# Volume per atom, band gap and density of crystals that contain selenium

For 8 crystals that contain selenium, volume per atom, band gap and density were calculated with PBE+D4 in the unnamed plane-wave code and are tabulated below. Mean atomic masses are taken from the formulas rather than computed.

```
crystal	volume per atom (Å³)	band gap (eV)	mean atomic mass (u)	density (g/cm³)
In3Se (Cu3Au type)	25.96	0.0	105.86	6.770
SnSe2 (CdI2 type)	25.53	0.4	92.22	5.998
As2Se (I4_1/amd)	21.07	0.0	76.27	6.010
ZnSe (zinc blende)	22.66	1.3	72.18	5.289
MgSe (rock salt)	20.16	1.8	51.64	4.252
MgSe (zinc blende)	26.17	2.7	51.64	3.277
BeSe (zinc blende)	16.81	2.6	43.99	4.346
Li2Se (antifluorite)	17.43	3.0	30.95	2.949
```

A larger volume per atom tends to go with a higher mean atomic mass. An exception is MgSe (zinc blende): its volume per atom is larger than that of As2Se (26.17 Å³ against 21.07 Å³), yet its mean atomic mass is lower (51.64 u against 76.27 u).

Band gaps calculated with PBE+D4 usually fall below measured ones.